# Density and effective electron mass for crystals of three elements

The density and effective electron mass of 9 crystals of three elements in this table come from r2SCAN calculations in VASP.

\begin{tabular}{lrr}
\hline
crystal & density (g/cm³) & electron mass (mₑ) \\
\hline
AlGaSe3 (C2/m) & 4.95 & 0.1 \\
SiSn5N8 (Pm) & 5.69 & 0.2 \\
NbRhSi (half-Heusler) & 7.33 & 0.2 \\
Si2Ge3Sn (Imm2) & 4.63 & 0.3 \\
LiAlSe2 (Pna2\_1) & 3.43 & 0.3 \\
SiSn3O8 (C2) & 5.54 & 0.3 \\
MgGeO3 (R32) & 5.01 & 0.3 \\
BaSO4 (Cmcm) & 3.83 & 0.5 \\
HfMoO5 (Cm) & 5.93 & 1.1 \\
\hline
\end{tabular}

The density does not follow the effective electron mass in any clear way here. Split by whether they contain silicon, the crystals give mean density values of 5.80 g/cm³ (4 crystals) and 4.63 g/cm³ (the rest). The density is highest for NbRhSi, at 7.33 g/cm³, and lowest for LiAlSe2, at 3.43 g/cm³.